Density and formation energy for a set of crystals that contain lanthanum

Listed below are the density and formation energy of 8 crystals that contain lanthanum. All values were obtained from calculations with SevenNet-0 in SevenNet.

| crystal | density (g/cm³) | formation energy (eV/atom) |
|---|---|---|
| K2La2SiC3O12 (Pm) | 3.45 | -2.2735 |
| LaCuO2 (R-3m) | 5.32 | -2.3718 |
| LaYScSbO6 (R3) | 5.39 | -2.8686 |
| LaYO2F2 (R3m) | 5.55 | -3.8490 |
| La2LuYO6 (P3m1) | 7.13 | -3.4809 |
| LaAs (NiAs type) | 5.91 | -1.4518 |
| Ba2LaTaO6 (Amm2) | 6.31 | -3.0250 |
| LaFe2Pb2 (I4/mmm) | 10.18 | 0.0815 |

In this set, the formation energy is highest for LaFe2Pb2 and lowest for LaYO2F2, with values of 0.0815 eV/atom and -3.8490 eV/atom. In this set of crystals, the formation energy shows no clear dependence on the density. Averaged over the 3 crystals that contain yttrium, the formation energy is -3.3995 eV/atom, and averaged over the others, -1.8081 eV/atom.